Listed in the table are the mean nearest-neighbour distance, band gap and density of 10 crystals of space group R-3 that contain tellurium, computed with PBEsol using the VASP 6.6.1 code. The mean atomic mass, by contrast, is not a result of the calculations. It can be found from the formula. Band gaps calculated with PBEsol are usually smaller than measured ones.

```
crystal   mean nearest-neighbour distance (Å)  mean atomic mass (u)  band gap (eV)  density (g/cm³)
Sc2TeO6                                1.9440                    35            2.8             3.95
TeSeO6                                 1.8313                    38            1.0             5.91
Y2TeO6                                 1.9816                    45            3.0             4.32
In6TeO12                               2.0330                    53            1.2             7.13
La2TeO6                                2.0288                    56            3.7             6.51
NiMo6Te8                               2.6506                   110            0.0             8.12
Mo6SbTe8                               2.7155                   115            0.0             7.93
NdMo6Te8                               2.7236                   116            0.0             8.03
Rh3Te8                                 2.6392                   121            0.0             8.43
PdPt3Te8                               2.7074                   143            0.0             9.97
```

Compare Sc2TeO6 2.8 eV, Y2TeO6 3.0 eV, La2TeO6 3.7 eV. These crystals differ in one element only, taken from successive periods of the same group, and each step down brings a rise in band gap. The density runs against the band gap here. In most pairs of crystals, the one with the larger band gap has the lower density. Not every pair follows this pattern. Compare La2TeO6 and Sc2TeO6: La2TeO6 has the larger band gap, 3.7 eV to 2.8 eV, and still its density, 6.51 g/cm³, is higher than the 3.95 g/cm³ of Sc2TeO6.